# Computed density of states near the Fermi level, Fermi velocity and formation energy of selected crystals of space group P-6m2 that contain carbon

The table lists the density of states near the Fermi level, Fermi velocity and formation energy of 12 crystals of space group P-6m2 that contain carbon, calculated with PBEsol in VASP 6.6.1.

| crystal | DOS within 0.2 eV of the Fermi level (states/eV per atom) | mean Fermi velocity (×10⁵ m/s) | formation energy (eV/atom) |
|---|---|---|---|
| MgBC | 0.167 | 11.38 | -0.0183 |
| ZrMoC2 | 0.200 | 4.36 | -0.4672 |
| AlMoC2 | 0.235 | 7.70 | 0.1965 |
| AlWC2 | 0.238 | 7.90 | 0.1993 |
| TiNbCN | 0.452 | 5.16 | -1.0159 |
| NbWCN | 0.454 | 5.08 | -0.4350 |
| NbCrC2 | 0.559 | 3.08 | -0.0716 |
| HfAlC2 | 0.612 | 4.15 | 0.0028 |
| TaVPC | 0.637 | 3.58 | 0.0355 |
| VBC | 0.659 | 4.27 | -0.1988 |
| TaVCO | 0.666 | 3.11 | -0.8812 |
| CrBC | 0.724 | 3.46 | 0.1818 |

The highest density of states near the Fermi level belongs to CrBC, at 0.724 states/eV per atom, while MgBC has the lowest, at 0.167 states/eV per atom. As a tendency, the density of states near the Fermi level decreases as the Fermi velocity increases, so crystals with a higher Fermi velocity mostly show a lower density of states near the Fermi level. An exception is VBC, whose Fermi velocity of 4.27 ×10⁵ m/s is higher than that of NbCrC2 (3.08 ×10⁵ m/s), while its density of states near the Fermi level, 0.659 states/eV per atom, is higher than that of NbCrC2, 0.559 states/eV per atom. For the 3 crystals that contain vanadium, the mean density of states near the Fermi level comes to 0.654 states/eV per atom. The remaining crystals have a mean of 0.405 states/eV per atom.